For 10 crystals that contain hafnium, the density of states near the Fermi level, volume per atom, density and formation energy come from calculations with rev-vdW-DF2 in VASP 6.6.1. The table collects them.

```
crystal	DOS within 0.2 eV of the Fermi level (states/eV per atom)	volume per atom (Å³)	density (g/cm³)	formation energy (eV/atom)
Hf2TiSe5S (P3m1)	0.14	23.3	6.588	-1.33
HfMoSnSe6 (P3m1)	0.25	23.7	6.760	-0.64
Hf2TeS3 (P3m1)	0.43	23.5	6.829	-1.30
Hf2TiSe6 (P-3m1)	0.16	23.7	6.837	-1.27
HfTaSe2S2 (P2/m)	0.34	21.8	7.386	-1.24
HfMoPb2S4 (P-6m2)	0.49	22.5	7.530	-0.93
HfGeSnC (R3m)	0.38	20.9	7.591	0.19
Hf3Te2Se4 (P-3m1)	0.19	26.5	7.692	-1.16
HfReTe4 (P3m1)	0.60	27.8	8.714	-0.22
HfC (P3m1)	0.34	14.2	11.156	0.33
```

The formation energy ranges from -1.33 eV/atom for Hf2TiSe5S to 0.33 eV/atom for HfC. Crystals with a higher density mostly have a higher formation energy as well. HfTaSe2S2 and HfMoSnSe6 go against this. HfTaSe2S2 has a higher density (7.386 g/cm³ against 6.760 g/cm³), yet its formation energy is lower (-1.24 eV/atom against -0.64 eV/atom).